The band gap, volume per atom and density of crystals of space group Imma

This table brings together 9 crystals of space group Imma and their band gap, volume per atom and density. The numbers come from LDA calculations run in CP2K.

```
crystal,band gap (eV),volume per atom (Å³),density (g/cm³)
Si2C,0.000,11.903,3.171
Zr2CO,0.000,11.977,7.295
CdNiO4,0.000,14.032,4.637
Ge4Se3S,0.000,20.350,5.707
Pb2C,0.000,22.683,10.405
Sn,0.000,26.012,7.578
InCuSnO4,0.000,12.322,6.952
Ge2SiN4,2.405,9.089,5.987
ZnAlGaO4,3.283,9.693,5.533
```

As a rule of thumb, the volume per atom tends to be smaller where the band gap is larger. There are exceptions. ZnAlGaO4 goes against this: its band gap is larger than that of Ge2SiN4 (3.283 eV against 2.405 eV), yet its volume per atom is larger (9.693 Å³ against 9.089 Å³).

On average, the volume per atom is 12.006 Å³ for the 4 crystals that contain oxygen and 18.007 Å³ for the rest. The volume per atom ranges from 9.089 Å³ for Ge2SiN4 up to 26.012 Å³ for Sn.

Keep in mind that LDA usually gives band gaps smaller than those measured.